Computed mean nearest-neighbour distance, shear modulus, bulk modulus and band gap for a set of crystals that contain sulfur

This section collects the mean nearest-neighbour distance, shear modulus, bulk modulus and band gap of 10 crystals that contain sulfur. Every value was obtained from HSE06 calculations carried out in the unnamed plane-wave code.

| crystal | mean nearest-neighbour distance (Å) | shear modulus (GPa) | bulk modulus (GPa) | band gap (eV) |
|---|---|---|---|---|
| LaS (rock salt) | 2.9284 | 42.6 | 87.6 | 0.0 |
| ZnS (rock salt) | 2.5389 | 52.7 | 95.5 | 0.7 |
| Mg3CdS4 (P-43m) | 2.4651 | 20.4 | 59.3 | 3.8 |
| Lu4SeS3 (Pm-3m) | 2.7210 | 38.8 | 103.4 | 0.0 |
| YS (rock salt) | 2.7515 | 44.1 | 101.3 | 0.0 |
| MgCd3S4 (P-43m) | 2.4920 | 19.2 | 59.1 | 2.6 |
| CdS (zinc blende) | 2.5486 | 18.8 | 59.5 | 2.1 |
| MgS (zinc blende) | 2.4521 | 21.1 | 59.5 | 4.5 |
| MgCdS2 (P-4m2) | 2.4783 | 19.8 | 59.3 | 3.1 |
| CeS (rock salt) | 2.7940 | 54.0 | 99.2 | 0.0 |

The bulk modulus ranges from 59.1 GPa for MgCd3S4 to 103.4 GPa for Lu4SeS3. Sorting the crystals by band gap reveals a general tendency for the bulk modulus to be lower where the band gap is larger. Comparing MgS with MgCd3S4 shows a departure from the tendency: MgS has the larger band gap (4.5 eV versus 2.6 eV) but the higher bulk modulus (59.5 GPa versus 59.1 GPa).